Computed electron affinity, ionisation energy and band gap across a set of films with (010) faces

Listed here are 10 films with (010) faces together with their electron affinity, ionisation energy and band gap, which were obtained from HSE03 calculations in the unnamed plane-wave code. Before these calculations, the structures had been relaxed with PBEsol.

<table>
<tr><th>crystal</th><th>crystal structure</th><th>film</th><th>electron affinity (eV)</th><th>ionisation energy (eV)</th><th>band gap (eV)</th></tr>
<tr><td>ZnCdO2(010)</td><td>Pmn2_1</td><td>18.3 Å</td><td>5.455</td><td>6.1</td><td>0.641</td></tr>
<tr><td>Y2ScInN4(010)</td><td>C2/m</td><td>8.4 Å</td><td>2.674</td><td>3.8</td><td>1.087</td></tr>
<tr><td>Pb5Te2Se2S(010)</td><td>R3m</td><td>8.8 Å</td><td>3.556</td><td>4.9</td><td>1.388</td></tr>
<tr><td>AlInP2(010)</td><td>Pmc2_1</td><td>13.8 Å</td><td>3.738</td><td>5.7</td><td>1.984</td></tr>
<tr><td>Ta2O5(010)</td><td>Cmmm</td><td>19.5 Å</td><td>4.376</td><td>6.5</td><td>2.099</td></tr>
<tr><td>SnO2(010)</td><td>Pbca</td><td>14.5 Å</td><td>6.398</td><td>9.2</td><td>2.785</td></tr>
<tr><td>NbVO5(010)</td><td>Cm</td><td>5.5 Å</td><td>4.518</td><td>7.4</td><td>2.918</td></tr>
<tr><td>SiGeO4(010)</td><td>Cmmm</td><td>6.1 Å</td><td>4.969</td><td>9.1</td><td>4.087</td></tr>
<tr><td>Y2Hf2O7(010)</td><td>C2/m</td><td>9.4 Å</td><td>1.862</td><td>6.6</td><td>4.756</td></tr>
<tr><td>Sc2TiSiO7(010)</td><td>Cm</td><td>8.7 Å</td><td>1.871</td><td>7.3</td><td>5.432</td></tr>
</table>

With 5.432 eV, Sc2TiSiO7(010) shows the largest band gap in the table, while the smallest band gap, 0.641 eV, belongs to ZnCdO2(010). There is a general tendency for the ionisation energy to be higher where the band gap is larger. Compared with SnO2(010), Y2Hf2O7(010) has a larger band gap (4.756 eV vs. 2.785 eV) and still a lower ionisation energy (6.6 eV vs. 9.2 eV), contrary to the trend.